Films with (010) faces: ionisation energy, band gap and electron affinity

What follows is a table of ionisation energy, band gap and electron affinity for 8 films with (010) faces, computed with r2SCAN in VASP. Before these calculations, the structures were relaxed with LDA, which is a different method from the one used for the values here.

\begin{tabular}{lrrrrr}
\hline
crystal & crystal structure & film & ionisation energy (eV) & band gap (eV) & electron affinity (eV) \\
\hline
GaAl3As4(010) & Cm & 4.0 Å & 5.924 & 2.27 & 3.65 \\
AlGa4As5(010) & Cm & 4.0 Å & 5.527 & 1.89 & 3.64 \\
PdPtSe2S2(010) & P2\_1/c & 5.6 Å & 5.244 & 0.31 & 4.94 \\
ZnCd2Hg3Te6(010) & Cm & 13.5 Å & 5.215 & 1.30 & 3.92 \\
GaIn2AsP2(010) & Imm2 & 18.3 Å & 5.171 & 1.34 & 3.83 \\
Sb4Te3S3(010) & C2/m & 8.2 Å & 5.006 & 1.00 & 4.01 \\
CdSb(010) & Pbca & 4.1 Å & 4.641 & 1.15 & 3.49 \\
Sc2GeTe3Se(010) & Imm2 & 5.7 Å & 4.548 & 0.48 & 4.06 \\
\hline
\end{tabular}

The electron affinity ranges from 3.49 eV for CdSb(010) up to 4.94 eV for PdPtSe2S2(010). As a rough guide, the crystals whose electron affinity is larger are mostly the ones whose band gap is smaller. The tendency does not hold for GaAl3As4(010) and CdSb(010). Although GaAl3As4(010) has a larger electron affinity (3.65 eV against 3.49 eV), its band gap (2.27 eV) is larger than that of CdSb(010) (1.15 eV).